Tungsten vacancies: outward shift of the neighbours, maximum shift of a host atom and defect formation energy

Here are the calculated outward shift of the neighbours, maximum shift of a host atom and defect formation energy of 6 tungsten vacancies. Method: PBEsol, run in Quantum ESPRESSO 7.5.

| crystal | crystal structure | defect | mean outward shift of neighbours (Å) | max. shift of a host atom (Å) | defect formation energy (eV) |
|---|---|---|---|---|---|
| WO3 | ReO3 type | W vacancy, cell of 31 atoms | 0.024 | 0.02 | 18.54 |
| W3Mo2N5 | P-6m2 | W vacancy (site 2 of 2), cell of 39 atoms | 0.027 | 0.15 | -1.41 |
| Al5W | P6_322 | W vacancy, cell of 35 atoms | 0.000 | 0.05 | 1.73 |
| WN | NiAs type | W vacancy, cell of 35 atoms | -0.011 | 0.18 | -0.70 |
| TiWBSe | P-6m2 | W vacancy, cell of 31 atoms | -0.050 | 0.13 | 1.10 |
| WMo2C3 | P-6m2 | W vacancy, cell of 23 atoms | 0.085 | 0.09 | 6.33 |

The defect formation energy and the maximum shift of a host atom mostly run against each other: a higher defect formation energy usually means a smaller maximum shift of a host atom. The W vacancy in WN and the W vacancy in W3Mo2N5 break the trend. With -0.70 eV, the defect formation energy of the W vacancy in WN is higher than the -1.41 eV of the W vacancy in W3Mo2N5. The maximum shift of a host atom of the W vacancy in WN is larger, though: 0.18 Å against 0.15 Å. The defect formation energy is highest for the W vacancy in WO3, with 18.54 eV, and lowest for the W vacancy in W3Mo2N5, with -1.41 eV. The energies refer to neutral defects. Atoms added or removed come from or go to the pure elements.